Values of density and volume per atom for crystals of three elements

The table below lists the density and volume per atom of 12 crystals of three elements, calculated with PET-OMat-S in UPET.

```
crystal      structure  density (g/cm³)  volume per atom (Å³)
Hf5TaN6           P2/m             13.9                  11.5
TlAuO2            R-3m             11.9                  15.1
TaNbN2            Amm2             11.4                  11.0
TiRu4Mo3          Cmmm             10.4                  14.8
NbNiGe2         P4/nmm              8.1                  15.1
K3NaHg8           P3m1              7.7                  31.3
Hg5PbS6           P3m1              6.8                  28.4
MgAgSb    half-Heusler              6.0                  23.5
Sc3InN4         I4/mmm              5.3                  11.9
AlIn5P6           Pmm2              4.3                  25.4
ScAlO3             R32              3.9                  10.3
Na3AsS4          I-43m              2.5                  22.6
```

Among these crystals, K3NaHg8 shows the largest volume per atom (31.3 Å³), while ScAlO3 shows the smallest (10.3 Å³). A trend linking the density to the volume per atom cannot be discerned among these values.

In terms of atoms, density is the mean atomic mass divided by the volume each atom occupies. Expressed in u and Å³, the quotient times 1.6605 is the density in g/cm³. Taken as a group, the 3 crystals that contain nitrogen average 11.5 Å³ in volume per atom. The others average 20.7 Å³.